**Net spin moment per atom and band gap on the k-point mesh of crystals that contain cobalt**

For 14 crystals that contain cobalt, the table gives the net spin moment per atom and band gap on the k-point mesh as PBE+U calculations in VASP yield them. Gaps under 0.1 eV are given as zero.

| crystal | net moment per atom (μB) | gap on the k-point mesh (eV) |
|---|---|---|
| Mn2CoF9 (P-3m1) | 1.0 | 0.00 |
| Ba3CoRuO6 (C2/c) | 0.5 | 0.28 |
| CaTi4Co3O12 (Im-3) | 0.5 | 1.49 |
| RbK2Co3F9 (P1) | 0.4 | 3.21 |
| K2Co3Ge5O14 (P-1) | 0.4 | 1.28 |
| Tl2CoSiO4 (Pc) | 0.4 | 2.37 |
| CsCo2F5 (Imma) | 0.0 | 1.28 |
| Ca2Co3O5 (C2/m) | 0.0 | 1.91 |
| K5CoO4 (Pmn2_1) | 0.0 | 1.56 |
| CsTlCoO2 (Cccm) | 0.0 | 0.00 |
| Gd4Ga12Co (Im-3m) | 0.0 | 0.00 |
| Ca2InCoO5 (Cc) | 0.0 | 1.11 |
| Tl2CoAuF6 (P-1) | 0.0 | 0.55 |
| Zr3CoO4F6 (Fm-3m) | 0.0 | 2.65 |

The band gap on the k-point mesh varies from crystal to crystal without any evident link to the net spin moment per atom. A mean band gap on the k-point mesh of 2.02 eV characterizes the 3 crystals that contain potassium, while the remaining crystals average 1.06 eV. Some of these crystals exist only on paper, and calculations of this kind do not show whether all of them can be made.